## Computed band gap, effective hole mass and effective electron mass for crystals that contain lead

For 14 crystals that contain lead, we calculate the band gap, effective hole mass and effective electron mass with LDA, running the calculations in FLEUR MaX-R8.1, and collect the results in the table below. A prior relaxation with PBEsol fixes the crystal structures used here.

| crystal | structure | band gap (eV) | hole mass (mₑ) | electron mass (mₑ) |
|---|---|---|---|---|
| Tl2SnPbI6 | P4/mmm | 0.46 | 0.05 | 0.1 |
| Cs2SnPbI6 | P4/mmm | 0.59 | 0.06 | 0.1 |
| CsPbBrCl2 | P4/mmm | 1.47 | 0.16 | 0.2 |
| Cs2SnPbCl6 | P4/mmm | 1.05 | 0.11 | 0.2 |
| MgPb2TeSe2 | P-3m1 | 0.35 | 0.22 | 0.2 |
| CdPbSeS | R3m | 0.44 | 0.44 | 0.2 |
| CdPbTe2 | P-4m2 | 0.41 | 0.51 | 0.2 |
| MgPbSeS | R3m | 0.66 | 0.28 | 0.3 |
| CdPbSe2 | P-4m2 | 0.57 | 0.64 | 0.3 |
| CsPbF3 | cubic perovskite | 2.54 | 0.32 | 0.4 |
| PbCl2 | fluorite | 3.12 | 1.29 | 0.4 |
| KPbF3 | cubic perovskite | 2.57 | 0.32 | 0.8 |
| PbF2 | Pnma | 4.15 | 1.62 | 0.9 |
| La2HfPbO6 | R-3 | 2.31 | 0.90 | 1.8 |

The largest band gap belongs to PbF2 (4.15 eV) and the smallest to MgPb2TeSe2 (0.35 eV). Crystals with a larger effective electron mass mostly have a larger band gap as well.

The trend does not hold for MgPb2TeSe2 and Cs2SnPbI6. The effective electron mass of MgPb2TeSe2 (0.2 mₑ) exceeds that of Cs2SnPbI6 (0.1 mₑ), while the band gap of MgPb2TeSe2 (0.35 eV) is smaller than the 0.59 eV of Cs2SnPbI6. On average, the band gap comes to 3.09 eV for the 3 crystals that contain fluorine and to 1.04 eV for the rest.

As a rule, band gaps calculated with LDA fall below measured band gaps.